Crystals that contain selenium: minimum direct gap, mean nearest-neighbour distance and maximum zone-centre phonon frequency without LO shift

The minimum direct gap, mean nearest-neighbour distance and maximum zone-centre phonon frequency without LO shift given here for 10 crystals that contain selenium are calculated values, obtained with r2SCAN+rVV10 in VASP 6.6.1.

```json
[
  {"crystal": "MgSe", "structure": "rock salt", "minimum direct gap (eV)": 3.47, "mean nearest-neighbour distance (Å)": 2.7245, "max. phonon at Γ, no LO shift (cm⁻¹)": 190.1},
  {"crystal": "Al4Se3S", "structure": "P3m1", "minimum direct gap (eV)": 2.75, "mean nearest-neighbour distance (Å)": 2.4120, "max. phonon at Γ, no LO shift (cm⁻¹)": 474.4},
  {"crystal": "Ga3InSe3S", "structure": "P3m1", "minimum direct gap (eV)": 1.24, "mean nearest-neighbour distance (Å)": 2.4746, "max. phonon at Γ, no LO shift (cm⁻¹)": 322.9},
  {"crystal": "Sb2Se3", "structure": "Pnma", "minimum direct gap (eV)": 1.09, "mean nearest-neighbour distance (Å)": 2.6512, "max. phonon at Γ, no LO shift (cm⁻¹)": 230.9},
  {"crystal": "ScBiTeSe2", "structure": "R3m", "minimum direct gap (eV)": 1.04, "mean nearest-neighbour distance (Å)": 2.8371, "max. phonon at Γ, no LO shift (cm⁻¹)": 253.3},
  {"crystal": "PbSe", "structure": "P4/nmm", "minimum direct gap (eV)": 0.91, "mean nearest-neighbour distance (Å)": 2.9723, "max. phonon at Γ, no LO shift (cm⁻¹)": 111.8},
  {"crystal": "SnSe", "structure": "Cmcm", "minimum direct gap (eV)": 0.57, "mean nearest-neighbour distance (Å)": 2.7076, "max. phonon at Γ, no LO shift (cm⁻¹)": 171.0},
  {"crystal": "GeSe", "structure": "R3m", "minimum direct gap (eV)": 0.52, "mean nearest-neighbour distance (Å)": 2.6367, "max. phonon at Γ, no LO shift (cm⁻¹)": 171.3},
  {"crystal": "P2Se3", "structure": "R-3m", "minimum direct gap (eV)": 0.49, "mean nearest-neighbour distance (Å)": 2.5536, "max. phonon at Γ, no LO shift (cm⁻¹)": 366.7},
  {"crystal": "Sb2Se3", "structure": "R-3m", "minimum direct gap (eV)": 0.15, "mean nearest-neighbour distance (Å)": 2.8332, "max. phonon at Γ, no LO shift (cm⁻¹)": 211.1}
]
```

The highest maximum zone-centre phonon frequency without LO shift in the table is found for Al4Se3S (474.4 cm⁻¹), the lowest for PbSe (111.8 cm⁻¹). A larger mean nearest-neighbour distance is in general accompanied by a lower maximum zone-centre phonon frequency without LO shift.

One departure is seen for ScBiTeSe2, whose mean nearest-neighbour distance of 2.8371 Å is larger than the 2.6367 Å of GeSe, while its maximum zone-centre phonon frequency without LO shift of 253.3 cm⁻¹ is higher than the 171.3 cm⁻¹ of GeSe. Sb2Se3 (R-3m) and SnSe constitute a further case that runs counter to the tendency. The mean nearest-neighbour distance is larger for Sb2Se3 (R-3m), at 2.8332 Å versus 2.7076 Å, whereas the maximum zone-centre phonon frequency without LO shift is higher for Sb2Se3 (R-3m) (211.1 cm⁻¹) than for SnSe (171.0 cm⁻¹).